# Films with (010) faces and their ionisation energy, band gap and electron affinity

For 12 films with (010) faces, the table gives the ionisation energy, band gap and electron affinity. These values come from calculations with HSE06@PBE, carried out in GPAW. For the structures themselves we relied on a previous relaxation with r2SCAN.

| crystal | crystal structure | film | ionisation energy (eV) | band gap (eV) | electron affinity (eV) |
|---|---|---|---|---|---|
| HgP4(010) | P2_1/c | 7.8 Å | 5.237 | 1.04 | 4.193 |
| Ga3As2P(010) | Imm2 | 17.8 Å | 5.348 | 1.54 | 3.806 |
| BaSe2(010) | C2/c | 12.0 Å | 4.607 | 1.57 | 3.040 |
| AlGa3As3P(010) | Cm | 7.9 Å | 5.546 | 1.75 | 3.800 |
| GaIn3P4(010) | Cm | 8.1 Å | 5.789 | 2.25 | 3.544 |
| GaAlAs2(010) | Cm | 8.0 Å | 5.728 | 2.26 | 3.471 |
| MgCdHgTe3(010) | Imm2 | 4.6 Å | 5.822 | 2.38 | 3.442 |
| PbSO3(010) | P2_1/m | 10.6 Å | 6.872 | 4.15 | 2.725 |
| LaCO(010) | C2/m | 4.0 Å | 5.837 | 5.03 | 0.805 |
| Li3Al2GaO6(010) | C2/m | 8.5 Å | 7.340 | 5.12 | 2.219 |
| SrSO3(010) | P2_1/m | 5.3 Å | 6.735 | 5.45 | 1.290 |
| KCSN(010) | Pbcm | 6.6 Å | 6.860 | 5.45 | 1.408 |

- No crystal in the table exceeds Li3Al2GaO6(010) in ionisation energy, which reaches 7.340 eV there, and none falls below BaSe2(010), at 4.607 eV.
- If we compare the band gap with the ionisation energy, we find that the two rise together for the most part.
- SrSO3(010) does not fit this tendency: its band gap is larger than that of PbSO3(010) (5.45 eV against 4.15 eV), yet its ionisation energy is lower (6.735 eV against 6.872 eV).